Volume per atom and minimum direct gap of crystals that contain niobium

Below you find the volume per atom and minimum direct gap of 10 crystals that contain niobium. None of these values were measured. They were calculated with PBE in VASP. The mean atomic mass is not a calculated result. It follows directly from the chemical formula.

| crystal | structure | volume per atom (Å³) | minimum direct gap (eV) | mean atomic mass (u) |
|---|---|---|---|---|
| LuNbPb2O6 | P4/mmm | 14.74 | 0.622 | 77.83 |
| NbFeSb | half-Heusler | 17.59 | 1.174 | 90.17 |
| TaNbO5 | Cmcm | 19.17 | 1.328 | 50.55 |
| NbVO5 | Cm | 13.50 | 1.976 | 31.98 |
| Rb3Ta2NbO9 | P-3m1 | 13.48 | 1.989 | 57.01 |
| BaNb2P2O11 | R-3m | 15.17 | 2.071 | 35.07 |
| LiTaNbAgO6 | R3 | 11.97 | 2.309 | 48.47 |
| Nb2O5 | P2/m | 14.05 | 2.507 | 37.97 |
| Na2TaNbO6 | P4mm | 12.68 | 2.527 | 41.58 |
| LuNbO4 | Pmc2_1 | 12.19 | 2.927 | 55.31 |

- Which crystal has the largest volume per atom? The answer is TaNbO5, with 19.17 Å³. The smallest volume per atom is found for LiTaNbAgO6, with 11.97 Å³.
- The volume per atom and the minimum direct gap tend to move in opposite directions. Where the volume per atom is larger, the minimum direct gap is usually smaller. A few crystals may not follow this.
- Here is one exception. The volume per atom of TaNbO5 is 19.17 Å³, and that of LuNbPb2O6 is 14.74 Å³. So TaNbO5 has the larger volume per atom. But the minimum direct gap of TaNbO5 is larger: 1.328 eV, compared with 0.622 eV for LuNbPb2O6.